# Longitudinal speed of sound and elastic constant C13 of crystals of space group P4/mmm, calculated values

Below are 11 crystals of space group P4/mmm with their longitudinal speed of sound and elastic constant C13. The values were calculated with PET-OMat-S, using UPET.

| crystal | longitudinal speed of sound (km/s) | C13 (GPa) |
|---|---|---|
| Na2CaIN | 4.503 | 14.94 |
| MgSnS2 | 5.222 | 26.80 |
| YCoGe5 | 4.157 | 57.97 |
| CsYSn2O6 | 6.119 | 72.38 |
| Sr2TiCrO6 | 7.377 | 106.82 |
| Ti2NiW | 4.970 | 108.85 |
| Sc3GaN4 | 8.752 | 122.42 |
| Hf2NiRu | 4.341 | 135.67 |
| Ni6PdPt | 5.241 | 160.44 |
| Al4GaIr5 | 4.992 | 186.17 |
| AlRu2Mo3 | 6.024 | 199.26 |

In this table the longitudinal speed of sound and the elastic constant C13 show no clear relation. Of the crystals in the table, AlRu2Mo3 has the highest elastic constant C13, 199.26 GPa, and Na2CaIN the lowest elastic constant C13, 14.94 GPa.